The table lists the density and volume per atom of 11 crystals that contain carbon, which I calculated with PET-OMat-S in UPET 0.3.1. The mean atomic mass is taken from the formula and is not an output of the calculations.

```json
[
  {"crystal": "NbVSiC", "structure": "R3m", "mean atomic mass (u)": 46.0, "density (g/cm³)": 5.9, "volume per atom (Å³)": 12.99},
  {"crystal": "NbC", "structure": "Pm-3m", "mean atomic mass (u)": 52.5, "density (g/cm³)": 6.3, "volume per atom (Å³)": 13.92},
  {"crystal": "ZrHf3C4", "structure": "R-3m", "mean atomic mass (u)": 84.3, "density (g/cm³)": 11.1, "volume per atom (Å³)": 12.66},
  {"crystal": "AlGaCO", "structure": "P3m1", "mean atomic mass (u)": 31.2, "density (g/cm³)": 4.2, "volume per atom (Å³)": 12.29},
  {"crystal": "Cr3NiC4", "structure": "Pmmm", "mean atomic mass (u)": 32.8, "density (g/cm³)": 6.5, "volume per atom (Å³)": 8.44},
  {"crystal": "NbSi4C5", "structure": "I-4m2", "mean atomic mass (u)": 26.5, "density (g/cm³)": 3.9, "volume per atom (Å³)": 11.25},
  {"crystal": "TaMoCN", "structure": "P-6", "mean atomic mass (u)": 75.7, "density (g/cm³)": 11.0, "volume per atom (Å³)": 11.39},
  {"crystal": "VInGeC", "structure": "R3m", "mean atomic mass (u)": 62.6, "density (g/cm³)": 5.3, "volume per atom (Å³)": 19.48},
  {"crystal": "HfTi2CN2", "structure": "P-3m1", "mean atomic mass (u)": 52.4, "density (g/cm³)": 8.2, "volume per atom (Å³)": 10.60},
  {"crystal": "VBC2", "structure": "P3m1", "mean atomic mass (u)": 21.4, "density (g/cm³)": 3.9, "volume per atom (Å³)": 9.12},
  {"crystal": "SiC4", "structure": "R3m", "mean atomic mass (u)": 15.2, "density (g/cm³)": 3.3, "volume per atom (Å³)": 7.60}
]
```

The mean atomic mass and the volume per atom tend to go together: a higher mean atomic mass mostly comes with a larger volume per atom. TaMoCN and NbVSiC go against this. TaMoCN has the higher mean atomic mass of the two (75.7 u against 46.0 u), but its volume per atom of 11.39 Å³ is smaller than the 12.99 Å³ of NbVSiC. The calculations say nothing about whether each of these crystals can actually be made. Some are known only on paper.